For this table I ran VASP 6.6.1 with PBE on 8 crystals that contain antimony and took their density and volume per atom from the output. I added the mean atomic mass for comparison, but it comes straight from the formula rather than from the calculations.

```
crystal             density (g/cm³)  volume per atom (Å³)  mean atomic mass (u)
Al4B3Sb (P4mm)                 3.13                  17.4                    33
Sb2Se3 (Cmmm)                  3.72                  42.9                    96
Sb2Se5 (P2/m)                  4.05                  37.4                    91
InSb2As3 (Fd-3m)               4.41                  36.6                    97
CaGaSnSb (P3m1)                4.58                  31.8                    88
Sb2As2C (P6_3/mmc)             4.70                  28.7                    81
ScSb2P3 (P6mm)                 4.91                  21.5                    64
NdSb (rock salt)               6.74                  32.8                   133
```

As far as I can tell, knowing the mean atomic mass of a crystal in this set tells you little about its density. I get the highest density for NdSb (6.74 g/cm³) and the lowest density for Al4B3Sb (3.13 g/cm³).